### Results for crystals that contain barium: elastic constant C33 and bulk modulus

This section turns to 14 crystals that contain barium, whose elastic constant C33 and bulk modulus were computed with PET-OMAD-S as implemented in UPET and are listed in the table that follows.

```json
[
  {"crystal": "BaSrHf2O6", "structure": "P4/mmm", "C33 (GPa)": 340, "bulk modulus (GPa)": 164.3},
  {"crystal": "BaSrZr2O6", "structure": "P4/mmm", "C33 (GPa)": 314, "bulk modulus (GPa)": 154.9},
  {"crystal": "Ba2NbInO6", "structure": "P4/mmm", "C33 (GPa)": 224, "bulk modulus (GPa)": 141.7},
  {"crystal": "BaO2", "structure": "I4/mmm", "C33 (GPa)": 142, "bulk modulus (GPa)": 76.4},
  {"crystal": "BaIr2P2", "structure": "I4/mmm", "C33 (GPa)": 111, "bulk modulus (GPa)": 97.7},
  {"crystal": "BaWMoPbO8", "structure": "I-4", "C33 (GPa)": 84, "bulk modulus (GPa)": 64.8},
  {"crystal": "BaLaAl2Si2", "structure": "P6/mmm", "C33 (GPa)": 77, "bulk modulus (GPa)": 50.4},
  {"crystal": "BaNaP", "structure": "P-62m", "C33 (GPa)": 68, "bulk modulus (GPa)": 34.9},
  {"crystal": "Ba2NCl", "structure": "R-3m", "C33 (GPa)": 66, "bulk modulus (GPa)": 39.6},
  {"crystal": "BaGe2", "structure": "CdI2 type", "C33 (GPa)": 66, "bulk modulus (GPa)": 45.4},
  {"crystal": "BaSrHgP2", "structure": "P3m1", "C33 (GPa)": 49, "bulk modulus (GPa)": 42.8},
  {"crystal": "BaCd", "structure": "CsCl type", "C33 (GPa)": 46, "bulk modulus (GPa)": 23.2},
  {"crystal": "BaIn2", "structure": "P4/nmm", "C33 (GPa)": 46, "bulk modulus (GPa)": 27.3},
  {"crystal": "BaGa2", "structure": "P4/nmm", "C33 (GPa)": 34, "bulk modulus (GPa)": 24.1}
]
```

- Within this set, BaSrHf2O6 has the highest elastic constant C33, at 340 GPa, whereas BaGa2 has the lowest elastic constant C33, at 34 GPa.
- In most cases, a crystal whose bulk modulus is higher than that of another also has the higher elastic constant C33 of the two, though some pairs depart from this pattern.
- BaSrHgP2 runs against this tendency: its bulk modulus of 42.8 GPa is higher than that of BaNaP (34.9 GPa), yet its elastic constant C33, 49 GPa, is lower than the 68 GPa found for BaNaP.
- Averaging the elastic constant C33 separately gives 221 GPa for the 5 crystals that contain oxygen and 63 GPa for the rest of the table.